Each row is one of 12 crystals of space group Cm. The columns hold effective electron mass, shear modulus and bulk modulus. The values come from PBEsol calculations run in VASP.

```
crystal,electron mass (mₑ),shear modulus (GPa),bulk modulus (GPa)
CsRbTeSe4,0.400,9.11,16.5
Mg6Te5Se,0.187,12.19,38.1
Mg3ZnCd2Te6,0.107,13.90,40.2
Cd3TeSeS,0.060,15.40,50.9
Mg2SeS,0.224,16.07,52.9
Y2Tl2Te3S,0.729,21.88,36.3
Al2GaInSb4,0.035,26.94,50.5
Al3In3SbAs4P,0.070,31.12,63.1
In6AsP5,0.034,31.42,66.3
Al2In3SbP4,0.092,33.56,66.8
MgZnO2,0.261,42.77,132.6
ScAlGaInO6,0.338,64.49,151.2
```

The effective electron mass ranges from 0.034 mₑ for In6AsP5 to 0.729 mₑ for Y2Tl2Te3S. In this table, bulk modulus and effective electron mass show no clear relation.